The values in this table are band gap, effective hole mass and effective electron mass for 12 crystals that contain zinc, calculated in SIESTA at the PBE level. All structures used here come from an earlier relaxation with r2SCAN. The mean atomic mass column comes from the chemical formula alone, not from the calculations.

| crystal | structure | band gap (eV) | hole mass (mₑ) | mean atomic mass (u) | electron mass (mₑ) |
|---|---|---|---|---|---|
| MgZnO2 | Pmmn | 2.2 | 1.306 | 30.42 | 0.27 |
| Mg3Zn2Cd3O8 | Pmm2 | 1.0 | 1.971 | 41.81 | 0.20 |
| Mg3Zn3SeS5 | P3m1 | 2.1 | 0.461 | 42.36 | 0.20 |
| Zn4CdS5 | P3m1 | 1.7 | 0.642 | 53.42 | 0.20 |
| Mg5ZnTe6 | P31m | 2.3 | 0.411 | 79.38 | 0.17 |
| Zn2CdSe3 | P3m1 | 1.0 | 0.312 | 80.01 | 0.09 |
| Zn2TeSe | Pm | 1.2 | 0.222 | 84.33 | 0.10 |
| Zn5Te4Se | R3m | 0.9 | 0.210 | 91.63 | 0.10 |
| MgZnCd6Hg2Se10 | P1 | 0.5 | 0.162 | 97.75 | 0.06 |
| ZnCd3HgSe5 | Cm | 0.4 | 0.126 | 99.81 | 0.04 |
| Cs2ZnPbBr6 | P4/mmm | 1.1 | 0.219 | 101.78 | 0.35 |
| ZnCd5Te6 | P31m | 0.9 | 0.197 | 116.09 | 0.07 |

In most cases, a crystal whose effective hole mass is larger has a mean atomic mass that is lower. Cs2ZnPbBr6 goes against this. Its effective hole mass is larger than that of MgZnCd6Hg2Se10 (0.219 mₑ against 0.162 mₑ), yet its mean atomic mass is higher (101.78 u against 97.75 u). A similar case is ZnCd5Te6 against ZnCd3HgSe5. The effective hole mass of ZnCd5Te6 is larger (0.197 mₑ versus 0.126 mₑ), but its mean atomic mass of 116.09 u is higher than the 99.81 u of ZnCd3HgSe5. The effective hole mass is largest for Mg3Zn2Cd3O8, with 1.971 mₑ, and smallest for ZnCd3HgSe5, with 0.126 mₑ.